# Results for crystals of three elements: volume per atom, minimum direct gap, formation energy and density

All values in the table come from PBE calculations in the unnamed code, and they cover the volume per atom, minimum direct gap, formation energy and density of 10 crystals of three elements.

\begin{tabular}{lrrrr}
\hline
crystal & volume per atom (Å³) & minimum direct gap (eV) & formation energy (eV/atom) & density (g/cm³) \\
\hline
BaPI (Cc) & 36.8 & 0.329 & -0.798 & 4.4 \\
MgGeSb2 (Pna2\_1) & 32.4 & 0.244 & -0.071 & 4.4 \\
Pb2TeS (P4/mmm) & 31.6 & 0.150 & -0.401 & 7.5 \\
ZrSnO4 (P2\_1) & 28.2 & 2.962 & -2.234 & 2.7 \\
Al6As5P (Cm) & 23.0 & 1.726 & -0.513 & 3.4 \\
GaAuS3 (C2/c) & 21.1 & 0.494 & -0.189 & 5.7 \\
NaBiO2 (P6\_3/mmc) & 19.5 & 1.768 & -1.097 & 5.6 \\
NaAu7O4 (C2/m) & 18.5 & 0.571 & -0.145 & 11.0 \\
AlBiO3 (R3m) & 11.6 & 3.049 & -2.039 & 8.2 \\
Mg4ZnO5 (I4/m) & 9.7 & 3.646 & -2.406 & 4.1 \\
\hline
\end{tabular}

Looking at formation energy, MgGeSb2 comes out highest at -0.071 eV/atom and Mg4ZnO5 lowest at -2.406 eV/atom. There is a tendency for a higher formation energy to come with a smaller minimum direct gap. Compare NaAu7O4 with BaPI. The formation energy of NaAu7O4 is higher (-0.145 eV/atom against -0.798 eV/atom), and still its minimum direct gap of 0.571 eV is larger than that of BaPI, which is 0.329 eV. Taking the 5 crystals that contain oxygen, the mean formation energy is -1.584 eV/atom, against -0.394 eV/atom for the rest. Compared with measurements, volumes from PBE are usually slightly too large, and the densities correspondingly slightly too small.